Worked example: longitudinal speed of sound, Young's modulus, Debye temperature and formation energy of crystals of space group P-43m

Here the longitudinal speed of sound, Young's modulus, Debye temperature and formation energy of 6 crystals of space group P-43m are shown. Each value was calculated in UPET 0.3.1, with PET-OMat-S as the method. It should be kept in mind that such calculations cannot tell whether every crystal listed here can actually be made. Some are known only from calculations.

```
crystal      longitudinal speed of sound (km/s)  Young's modulus (GPa)  elastic Debye temperature (K)  formation energy (eV/atom)
Si4Ge3Sn                                    5.7                    112                         390.71                       0.083
Ga4SbP3                                     5.1                    101                         351.24                      −0.292
Mn8Co4Si3Ge                                 6.7                    274                         555.20                      −0.353
Na3CaYTe4                                   3.2                     17                         134.48                      −1.029
Na3CaYSe4                                   3.9                     26                         188.68                      −1.288
Na3CaYS4                                    5.1                     38                         282.03                      −1.365
```

Sorting by Debye temperature and sorting by Young's modulus give exactly the same order here. The 3 crystals that contain calcium have a mean Young's modulus of 27 GPa. For the others, a mean of 162 GPa is found. A single element is replaced by the next one down its group in the series Na3CaYS4 38 GPa, Na3CaYSe4 26 GPa, Na3CaYTe4 17 GPa. At each step, the Young's modulus falls.